# Calculated densities of states near the Fermi level of crystals of space group Pm-3m

Calculations with PW91, carried out in FLEUR, gave the densities of states near the Fermi level of 21 crystals of space group Pm-3m shown in the table. The geometries used here were taken from earlier relaxations with PBEsol. The mean atomic mass was not calculated but followed directly from the formula of each crystal.

```
crystal  DOS within 0.2 eV of the Fermi level (states/eV per atom)  mean atomic mass (u)
Co4N                                                         1.312                  49.9
Mn3GaC                                                       0.706                  49.3
GaNi3C                                                       0.448                  51.6
CdCu3O4                                                      0.702                  45.9
LaB6                                                         0.132                  29.1
CdSn3O4                                                      0.116                  66.6
Bi                                                           0.535                 209.0
Si                                                           0.427                  28.1
ZnCo3C                                                       1.028                  50.8
GaW3C                                                        0.536                 126.7
Cr3GaO                                                       0.930                  48.3
Mn3GaN                                                       0.655                  49.7
Sc3InB                                                       0.942                  52.1
Mn3ZnN                                                       0.763                  48.8
ZnFe3C                                                       0.686                  49.0
Sc3InN                                                       0.467                  52.7
CdCo3O4                                                      1.555                  44.2
Mn3ZnC                                                       0.986                  48.4
Cr3GaN                                                       0.987                  47.9
YB6                                                          0.121                  22.0
CdNi3O4                                                      0.380                  44.1
```

Among these crystals, the density of states near the Fermi level reached its maximum of 1.555 states/eV per atom for CdCo3O4 and its minimum of 0.116 states/eV per atom for CdSn3O4. Within this table, the mean atomic mass could not be predicted from the density of states near the Fermi level.